Volume per atom and formation energy: results for crystals of four elements

For 14 crystals of four elements, we calculated volume per atom and formation energy with PBEsol in VASP 6.6.1. The results are in the table. The mean atomic mass was not computed. It is taken from each formula.

```
crystal       structure  volume per atom (Å³)  mean atomic mass (u)  formation energy (eV/atom)
Ca3BiAs2P         P-6m2                35.043                  72.9                     −0.4786
Al3Ga5Sb6As2         Pm                27.284                  81.9                     −0.1429
CuAg3P4Se4           Pm                21.251                  68.9                     −0.0498
LiTa2AgS6          Cmmm                19.391                  66.9                     −0.6876
Zr3HfPt4Ge4       P-43m                19.150                 126.9                     −1.0269
Nb4Al6Ag3Si3       Pmm2                15.758                  58.8                     −0.2639
PtIrRuMo3          Amm2                14.598                 129.4                     −0.1484
AlGaIn6N8            Pm                14.333                  56.1                     −0.2197
La2CdSiO6        P4/mmm                12.512                  51.4                     −2.5110
Y2Sc2AlN5          R-3m                11.839                  36.5                     −1.7496
LuYGa2O6           Imm2                10.935                  49.9                     −2.7595
Mg2ZnCdO4          P4mm                10.597                  36.3                     −1.9463
LaYAl2O6          Fm-3m                10.349                  37.8                     −3.3876
AlGaB2O6            R-3                 8.273                  21.4                     −2.5288
```

The largest volume per atom is found for Ca3BiAs2P (35.043 Å³), the smallest volume per atom for AlGaB2O6 (8.273 Å³). The mean atomic mass and the volume per atom mostly go together: a higher mean atomic mass usually means a larger volume per atom. The trend fails for PtIrRuMo3 and CuAg3P4Se4. PtIrRuMo3 has the higher mean atomic mass of the two, 129.4 u against 68.9 u. Still, its volume per atom is smaller, at 14.598 Å³ against 21.251 Å³. The mean volume per atom is 10.533 Å³ for the 5 crystals that contain oxygen and 19.850 Å³ for the rest.